**Computed minimum optical phonon frequency, mean nearest-neighbour distance and maximum zone-centre phonon frequency without LO shift for crystals of four elements**

The minimum optical phonon frequency, mean nearest-neighbour distance and maximum zone-centre phonon frequency without LO shift given here for 8 crystals of four elements are results of PET-OMAD-S calculations run in UPET 0.3.1. The mean atomic mass column is derived from the formula, not from the calculations.

\begin{tabular}{lrrrrr}
\hline
crystal & structure & mean atomic mass (u) & min. optical phonon at Γ (cm⁻¹) & mean nearest-neighbour distance (Å) & max. phonon at Γ, no LO shift (cm⁻¹) \\
\hline
PtGe4Te2Se3 & R3m & 97.77 & -27.39 & 2.7449 & 213.2 \\
Zr3HfAlN3 & P-6m2 & 65.15 & 41.58 & 2.3342 & 562.9 \\
SrCaW2S6 & P4/mmm & 68.77 & -109.47 & 2.5256 & 482.6 \\
YTaPb2O6 & Amm2 & 78.03 & 43.87 & 2.0491 & 766.9 \\
Mg2CdPCl3 & P4/mmm & 42.62 & 48.54 & 2.5785 & 334.6 \\
ZrTi2CN2 & I4/mmm & 37.83 & 199.17 & 2.1050 & 680.7 \\
K2AuBiI6 & Fm-3m & 124.55 & -29.51 & 3.1499 & 135.3 \\
La3Ge2N3O4 & Immm & 55.67 & 61.09 & 2.1062 & 816.9 \\
\hline
\end{tabular}

In general, the maximum zone-centre phonon frequency without LO shift is lower where the mean nearest-neighbour distance is larger. La3Ge2N3O4 and YTaPb2O6 are one exception to this tendency: La3Ge2N3O4 has the larger mean nearest-neighbour distance (2.1062 Å against 2.0491 Å), yet its maximum zone-centre phonon frequency without LO shift is higher (816.9 cm⁻¹ against 766.9 cm⁻¹). Among these crystals, the mean nearest-neighbour distance is largest for K2AuBiI6 (3.1499 Å) and smallest for YTaPb2O6 (2.0491 Å). In the table of phonon frequencies, imaginary modes are listed as negative numbers. Such modes indicate that the structure is unstable in the given form. A calculated result does not prove that a crystal can be made. Some of the crystals in this set exist only on paper.